# Computed density, longitudinal speed of sound and volume per atom across crystals of space group Cmmm

Below are 19 crystals of space group Cmmm with their density, longitudinal speed of sound and volume per atom, as calculated using VASP with PBE. The mean atomic mass is not a calculated result. It follows directly from the formula. PBE usually gives volumes slightly larger than measured, and so densities slightly too low.

```
crystal    density (g/cm³)  longitudinal speed of sound (km/s)  mean atomic mass (u)  volume per atom (Å³)
VAlO4                 4.12                               9.280                  23.7                   9.5
ZrSiO4                4.81                               9.030                  30.6                  10.5
NbAlO4                4.81                               8.637                  30.6                  10.6
FeCoF4                4.33                               5.792                  31.8                  12.2
ScNbO4                4.60                               8.116                  33.6                  12.1
SiGeSn2O8             6.04                               7.622                  38.8                  10.7
Zr3GeO8               5.36                               7.778                  39.5                  12.2
HfSiO4                7.23                               7.594                  45.1                  10.4
TaAlO4                7.08                               7.234                  45.3                  10.6
SnTeO4                6.24                               6.225                  51.7                  13.8
IrRu3O8               8.05                               6.997                  52.0                  10.7
ZnCdO2                5.70                               4.806                  52.4                  15.3
YTaO4                 6.83                               6.364                  55.6                  13.5
RhIrO4                9.19                               6.453                  59.9                  10.8
HfSnO4                7.88                               6.397                  60.2                  12.7
TaSbO4                7.33                               5.646                  61.1                  13.8
TiMo3                 8.78                               6.136                  83.9                  15.9
NiAg3                 9.89                               3.973                  95.6                  16.0
TaSi                 10.96                               5.212                 104.5                  15.8
```

Crystals with a higher longitudinal speed of sound mostly have a smaller volume per atom, though not in every case. Compare ScNbO4 with TaAlO4. The longitudinal speed of sound of ScNbO4 is higher (8.116 km/s against 7.234 km/s), yet its volume per atom (12.1 Å³) is larger than that of TaAlO4 (10.6 Å³). Splitting the table, the 15 crystals that contain oxygen average 7.212 km/s in longitudinal speed of sound, while the remaining ones average 5.278 km/s.